**Films that contain germanium: ionisation energy, band gap and electron affinity**

The table below gives the ionisation energy, band gap and electron affinity of 15 films that contain germanium. All values come from HSE06@PBE calculations carried out in GPAW. We take the crystal structures from relaxations carried out beforehand with PBE.

| crystal | crystal structure | film | ionisation energy (eV) | band gap (eV) | electron affinity (eV) |
|---|---|---|---|---|---|
| SiGe3(11-20) | R3m | 12.0 Å, H-capped | 4.72 | 1.38 | 3.3 |
| CaGaGeH(11-20) | P3m1 | 8.3 Å | 4.30 | 1.07 | 3.2 |
| Ga2Ge2O7(001) | C2/c | 4.6 Å | 8.26 | 4.47 | 3.8 |
| ZrGeO4(001) | I4_1/a | 8.0 Å | 8.81 | 5.49 | 3.3 |
| Na2ZnGeO4(010) | C2/m | 7.6 Å | 5.73 | 2.98 | 2.8 |
| ZnGeN2(010) | Pna2_1 | 6.5 Å | 6.89 | 2.75 | 4.1 |
| SiGe(010) | Pmm2 | 5.9 Å, H-capped | 5.14 | 2.25 | 2.9 |
| Si5Ge(100) | I-4m2 | 7.8 Å, H-capped | 5.08 | 1.90 | 3.2 |
| GeSnO4(010) | P2_12_12 | 5.1 Å | 8.76 | 2.24 | 6.5 |
| HfGeTe4(110) | Cmc2_1 | 7.7 Å | 5.08 | 0.98 | 4.1 |
| GeO2(001) | P4_2/mnm | 8.7 Å | 8.47 | 2.05 | 6.4 |
| Ge2SnTe3(010) | Cm | 6.5 Å | 5.02 | 0.84 | 4.2 |
| Si2Ge(001) | C2/m | 3.8 Å, H-capped | 5.40 | 2.71 | 2.7 |
| Ge4SnTe4S(010) | Cm | 8.4 Å | 5.05 | 1.24 | 3.8 |
| SiGeO4(010) | Cmmm | 6.2 Å | 9.35 | 4.07 | 5.3 |

For the band gap, ZrGeO4(001) marks the upper end of the table at 5.49 eV, and Ge2SnTe3(010) marks the lower end at 0.84 eV. The table shows a general tendency for the band gap to rise as the ionisation energy rises. GeSnO4(010) and Na2ZnGeO4(010) depart from the trend. With an ionisation energy of 8.76 eV, GeSnO4(010) exceeds Na2ZnGeO4(010) (5.73 eV), yet the band gap of GeSnO4(010), 2.24 eV, is smaller than that of Na2ZnGeO4(010), 2.98 eV.